## Films that contain tantalum and their work function and density of states near the Fermi level

This section treats 6 films that contain tantalum. The table gives their work function and density of states near the Fermi level, each computed with rev-vdW-DF2 in VASP. We take the crystal structures from relaxations carried out beforehand with r2SCAN.

| crystal | crystal structure | film | work function (eV) | DOS within 0.2 eV of the Fermi level (states/eV per atom) |
|---|---|---|---|---|
| TaSi2(11-20) | P6_222 | 8.7 Å | 4.4 | 0.3 |
| TaW2Mo2(100) | C2/m | 19.4 Å | 4.6 | 0.6 |
| TaSiC2(11-20) | R3m | 9.6 Å | 4.3 | 0.3 |
| TaC(001) | rock salt | 4.4 Å | 3.6 | 0.4 |
| TiTaRu2(110) | P4/mmm | 8.7 Å | 4.7 | 0.7 |
| Ta3WMo2(101) | P4/mmm | 9.1 Å | 4.1 | 0.9 |

Across the table, the work function and the density of states near the Fermi level vary without a recognizable pattern.